Debye temperature and bulk modulus of crystals of four elements

Listed here are 16 crystals of four elements together with their Debye temperature and bulk modulus, each value having been calculated at the PET-OMat-S level in UPET.

| crystal | elastic Debye temperature (K) | bulk modulus (GPa) |
|---|---|---|
| Cd3TeSeS (P3m1) | 179 | 42.38 |
| ScGeBiTe4 (Cmme) | 200 | 43.61 |
| Cd4Hg2Se3S3 (P3m1) | 179 | 47.20 |
| GaIn5As3P3 (P3m1) | 269 | 53.34 |
| Ga6As4PN (Pmm2) | 349 | 69.25 |
| PdPtSiGe (P2_1) | 261 | 95.19 |
| La2Ni4SiGe3 (Amm2) | 318 | 105.44 |
| CuAgPdSn (Pmmm) | 231 | 108.90 |
| Hf2NbNiSi4 (Pm) | 340 | 126.17 |
| Al2GaIn3N6 (P3m1) | 497 | 143.90 |
| MnFeCo9Pt (P3m1) | 410 | 148.45 |
| Al5RhWMo (P4/mmm) | 410 | 155.40 |
| Fe5Co3NiPt (Amm2) | 327 | 155.43 |
| LaLuAl2O6 (P-3m1) | 477 | 162.81 |
| Co2Pt2SiGe (Pm) | 277 | 184.42 |
| Pt2Ru2Si3Ge (Pm) | 384 | 187.65 |

- A higher Debye temperature is usually accompanied by a higher bulk modulus in this table.
- An exception is Al2GaIn3N6 compared with Co2Pt2SiGe. Its Debye temperature is higher: 497 K versus 277 K. Its bulk modulus is lower: 143.90 GPa versus 184.42 GPa.
- The extremes of the bulk modulus in this set are Pt2Ru2Si3Ge, at 187.65 GPa, and Cd3TeSeS, at 42.38 GPa, the former being the highest and the latter the lowest.
- The 3 crystals that contain cobalt have a mean bulk modulus of 162.77 GPa, compared with 103.17 GPa for the others.

Whether each of these crystals can actually be made is not settled by such calculations, and some are known only on paper.